The table lists 15 crystals that contain oxygen with their elastic constant C33, Young's modulus and formation energy. I calculated all values with MACE-MPA-0 in MACE. A calculation like this cannot tell me whether all of these crystals can be made. Some of them are known only on paper.

| crystal | structure | C33 (GPa) | Young's modulus (GPa) | formation energy (eV/atom) |
|---|---|---|---|---|
| ScNbO2 | R-3m | 402 | 257.0 | -2.382 |
| CsKNb2O6 | P4/mmm | 315 | 249.2 | -2.458 |
| Sr3Ta2SnO9 | P4/mmm | 272 | 186.1 | -2.794 |
| ZrHfSiSnO8 | I-4m2 | 432 | 163.2 | -2.863 |
| LaLuO3 | P6_3/mmc | 203 | 141.3 | -3.705 |
| GaCuO2 | P6_3/mmc | 395 | 134.7 | -1.465 |
| LiNbO3 | R3c | 187 | 112.1 | -2.641 |
| Sn2SeO3 | R-3m | 152 | 93.9 | -1.266 |
| MgZnCd2O4 | P-4m2 | 124 | 77.7 | -1.631 |
| Th2PIO2 | P4mm | 24 | 76.5 | -2.588 |
| CuO | P4_2/mmc | 322 | 75.2 | -0.721 |
| Ca2Zn3O5 | R3m | 161 | 54.2 | -2.032 |
| Ag3PO3 | R3c | 151 | 41.6 | -0.919 |
| Na6S5O | P3 | 51 | 31.8 | -0.921 |
| Na2SeO | P31m | 74 | 20.3 | -1.061 |

- Where the Young's modulus is higher, the formation energy is usually lower.
- I note an exception in ScNbO2 and LaLuO3. The Young's modulus is 257.0 GPa for ScNbO2 and 141.3 GPa for LaLuO3, and the formation energy is -2.382 eV/atom and -3.705 eV/atom, so the formation energy of ScNbO2 is higher.
- The highest formation energy in the table belongs to CuO, at -0.721 eV/atom, and the lowest to LaLuO3, at -3.705 eV/atom.